### Results for films with (001) faces: surface energy, work function and mean nearest-neighbour distance

The table lists surface energy, work function and mean nearest-neighbour distance for 10 films with (001) faces, calculated with PBEsol in GPAW.

```
crystal      crystal structure    film  surface energy (J/m²)  work function (eV)  mean nearest-neighbour distance (Å)
InBi(001)               P4/nmm  19.5 Å                   0.28                 4.3                               3.0723
CsSi(001)                 Cmcm   5.8 Å                   0.38                 2.6                               2.9022
Sn(001)               I4_1/amd  11.1 Å                   0.56                 4.1                               2.9574
Zn(001)                    fcc   3.8 Å                   1.07                 4.2                               2.7080
ZnCu2(001)                Cmcm   3.7 Å                   1.58                 4.4                               2.4925
NiCu(001)               P4/nmm   7.0 Å                   1.82                 4.7                               2.4512
TiSiGe(001)               P2/c   8.6 Å                   1.91                 4.0                               2.5260
Ta2V(001)                 Fmmm  13.3 Å                   2.49                 4.9                               2.6217
WMo(001)                  Imma   4.4 Å                   3.19                 4.6                               2.5614
MoB(001)                  Cmcm   9.2 Å                   3.85                 4.4                               2.0353
```

A higher surface energy mostly comes with a smaller mean nearest-neighbour distance. Compare Ta2V(001) with ZnCu2(001): the surface energy of Ta2V(001) is higher at 2.49 J/m² (against 1.58 J/m²), but its mean nearest-neighbour distance of 2.6217 Å is larger than the 2.4925 Å of ZnCu2(001). Of all entries, InBi(001) shows the lowest surface energy, 0.28 J/m², and MoB(001) the highest surface energy, 3.85 J/m².